### Calculated ionisation energy and band gap of films with (001) faces

This table summarises the ionisation energy and band gap of 7 films with (001) faces. Each value comes from a PW91 calculation run in SIESTA 5.4.2. Structural relaxation was carried out separately, using PBE, before the properties were calculated.

| crystal | crystal structure | film | ionisation energy (eV) | band gap (eV) |
|---|---|---|---|---|
| ScN(001) | rock salt | 6.8 Å | 3.3 | 0.18 |
| Nb3N5(001) | Cmcm | 10.3 Å | 4.6 | 0.85 |
| Ta3N5(001) | Cmcm | 20.7 Å | 4.7 | 1.16 |
| AgReO4(001) | I4_1/a | 8.7 Å | 7.5 | 2.43 |
| ZnP2O6(001) | C2/c | 9.5 Å | 7.1 | 2.48 |
| ZnWO4(001) | P2/c | 10.0 Å | 7.6 | 3.18 |
| LiAlO2(001) | P4_12_12 | 6.3 Å | 6.4 | 3.84 |

LiAlO2(001) tops the table for band gap with 3.84 eV, while ScN(001) comes last with 0.18 eV. The ionisation energy and the band gap broadly move together: crystals with a higher ionisation energy mostly show a larger band gap. The tendency does not hold for AgReO4(001) and LiAlO2(001). The ionisation energy is 7.5 eV for AgReO4(001) and 6.4 eV for LiAlO2(001), while the band gap is 2.43 eV and 3.84 eV respectively, so the band gap of AgReO4(001) is smaller.